Listed here are 17 crystals that contain indium together with their elastic constant C33, formation energy and electronic permittivity. The values were computed with PBE in VASP 6.6.1.

```json
[
  {"crystal": "NaInF4 (R-3m)", "C33 (GPa)": 79.59, "formation energy (eV/atom)": -2.584, "electronic relative permittivity": 2.328},
  {"crystal": "AlInO3 (P6_3/mmc)", "C33 (GPa)": 297.62, "formation energy (eV/atom)": -2.269, "electronic relative permittivity": 3.970},
  {"crystal": "Mg2In2O5 (P6_3/mmc)", "C33 (GPa)": 192.33, "formation energy (eV/atom)": -1.994, "electronic relative permittivity": 4.062},
  {"crystal": "AlGaIn2O6 (R3)", "C33 (GPa)": 230.76, "formation energy (eV/atom)": -1.945, "electronic relative permittivity": 4.497},
  {"crystal": "ScInO3 (R3c)", "C33 (GPa)": 221.16, "formation energy (eV/atom)": -2.519, "electronic relative permittivity": 4.805},
  {"crystal": "ScIn3O6 (R3)", "C33 (GPa)": 211.44, "formation energy (eV/atom)": -2.035, "electronic relative permittivity": 4.873},
  {"crystal": "LiInS2 (I-42d)", "C33 (GPa)": 55.45, "formation energy (eV/atom)": -0.946, "electronic relative permittivity": 4.978},
  {"crystal": "ScAl2InN4 (P3m1)", "C33 (GPa)": 267.81, "formation energy (eV/atom)": -0.981, "electronic relative permittivity": 5.865},
  {"crystal": "ScAl2InN4 (I-4)", "C33 (GPa)": 195.58, "formation energy (eV/atom)": -1.035, "electronic relative permittivity": 6.012},
  {"crystal": "Al2Ga3InN6 (P-4m2)", "C33 (GPa)": 239.80, "formation energy (eV/atom)": -0.644, "electronic relative permittivity": 6.033},
  {"crystal": "GaInB2N4 (P-42m)", "C33 (GPa)": 430.01, "formation energy (eV/atom)": -0.161, "electronic relative permittivity": 6.506},
  {"crystal": "ScAlIn2N4 (P-42m)", "C33 (GPa)": 172.94, "formation energy (eV/atom)": -0.654, "electronic relative permittivity": 6.708},
  {"crystal": "Sc2GaInN4 (P-42m)", "C33 (GPa)": 178.17, "formation energy (eV/atom)": -0.849, "electronic relative permittivity": 6.792},
  {"crystal": "InAlN2 (R-3m)", "C33 (GPa)": 444.04, "formation energy (eV/atom)": -0.315, "electronic relative permittivity": 7.576},
  {"crystal": "ScAlInN3 (P3m1)", "C33 (GPa)": 416.63, "formation energy (eV/atom)": -0.835, "electronic relative permittivity": 8.312},
  {"crystal": "ScAlInN3 (P-3m1)", "C33 (GPa)": 428.41, "formation energy (eV/atom)": -0.844, "electronic relative permittivity": 8.762},
  {"crystal": "AlInP2 (R3m)", "C33 (GPa)": 138.57, "formation energy (eV/atom)": -0.402, "electronic relative permittivity": 9.408}
]
```

The electronic permittivity ranges from 2.328 for NaInF4 to 9.408 for AlInP2. As a tendency, the crystals whose formation energy is higher also show a higher electronic permittivity.

One departure from this concerns GaInB2N4 and ScAlInN3 (P-3m1). Although the formation energy of GaInB2N4 is higher, at −0.161 eV/atom against −0.844 eV/atom, its electronic permittivity is lower, at 6.506 against 8.762. The mean electronic permittivity is 4.441 among the 5 crystals that contain oxygen and 6.607 among the remainder.